Density, minimum direct gap and formation energy of crystals that contain nitrogen

We consider 17 crystals that contain nitrogen. Their density, minimum direct gap and formation energy were calculated with VASP at the r2SCAN level and are listed below.

```
crystal     structure  density (g/cm³)  minimum direct gap (eV)  formation energy (eV/atom)
TaN            I4_1md            14.96                     1.04                     −1.3121
Hf2SeN2         P-3m1            10.37                     2.19                     −1.9584
TiPbN2         P4/nmm             8.15                     0.88                     −0.7842
In3BN4           R-3m             7.83                     0.83                      0.5572
Sc2AlIn3N6       P2/m             6.50                     1.67                     −0.8404
ScInN2           Pmmn             6.45                     2.38                     −1.0547
MgMoN2       P6_3/mmc             6.38                     1.77                     −1.1178
YScGaN3          P3m1             5.76                     2.23                     −1.3886
Ga3PN2           Imm2             5.32                     0.59                     −0.4486
LaSc2AlN4       I-4m2             5.05                     0.19                     −1.4170
Al7InN8          Cmmm             4.88                     4.43                     −1.2210
YSc2Al3N6        Amm2             4.46                     1.47                     −1.5518
ScAlN2         P4/nmm             4.14                     0.64                     −1.7451
Al5GaN6          P3m1             3.78                     4.04                     −1.5193
Al3B5N8            Cm             3.40                     3.84                     −1.1410
B6PN5              Cm             3.36                     2.40                     −0.8419
CaMg2PN        P4/mmm             2.68                     0.64                     −0.9798
```

The highest density is found for TaN and the lowest for CaMg2PN. Knowing the minimum direct gap of a crystal in this table does not allow a reliable estimate of its density. For the 3 crystals that contain phosphorus, the density averages 3.79 g/cm³, against 6.58 g/cm³ for the other crystals.

Some of these crystals exist only on paper, and calculations of this kind do not show whether all of them can be made.